# Computed formation energy and volume per atom of crystals that contain palladium

The table below lists formation energy and volume per atom for 20 crystals that contain palladium. All values were calculated with PBEsol in VASP.

| crystal | formation energy (eV/atom) | volume per atom (Å³) |
|---|---|---|
| PdCN2 (P6_3/mmc) | 0.39 | 10.90 |
| Co6Pd3Ir (Pm) | 0.11 | 12.28 |
| V3InCu3Pd (P4mm) | 0.03 | 13.58 |
| Fe3Pd2 (I4/mmm) | -0.02 | 12.87 |
| AuPd (Fd-3m) | -0.06 | 15.73 |
| MnFe2Ni6Pd3 (Pmm2) | -0.07 | 11.89 |
| FePdB2 (Pmc2_1) | -0.20 | 8.91 |
| Au4Pd5Sn3 (P3m1) | -0.27 | 16.86 |
| Ta2Ni5Pd5 (Pmmm) | -0.29 | 13.23 |
| Cu3Pd3Sn2 (Pmm2) | -0.30 | 14.84 |
| NiPd2IrGe2 (P-6m2) | -0.31 | 13.87 |
| In2NiAuPd2 (P3m1) | -0.34 | 15.92 |
| LiPd (CsCl type) | -0.36 | 12.69 |
| PdBiTe (P2_13) | -0.36 | 24.48 |
| PdSi (I4/mcm) | -0.42 | 19.25 |
| GaAuPd2 (P4_2/mmc) | -0.43 | 15.08 |
| CoPd3Si2Ge2 (P4mm) | -0.43 | 13.93 |
| NiPdIrSi6 (Imm2) | -0.46 | 14.60 |
| BaNiPdAs2 (P2_1/m) | -0.71 | 20.51 |
| CePdBi (half-Heusler) | -0.79 | 25.55 |

The volume per atom ranges from 8.91 Å³ for FePdB2 to 25.55 Å³ for CePdBi. In most cases, a higher formation energy goes with a smaller volume per atom. AuPd and LiPd do not fit. With -0.06 eV/atom against -0.36 eV/atom, AuPd has the higher formation energy. Its volume per atom, 15.73 Å³, is nonetheless larger than that of LiPd, 12.69 Å³. Au4Pd5Sn3 and CoPd3Si2Ge2 are another exception. Au4Pd5Sn3 has the higher formation energy (-0.27 eV/atom against -0.43 eV/atom), but its volume per atom is larger (16.86 Å³ against 13.93 Å³). For crystals that contain iron (3 of them), the average volume per atom is 11.22 Å³. For the others it is 16.08 Å³.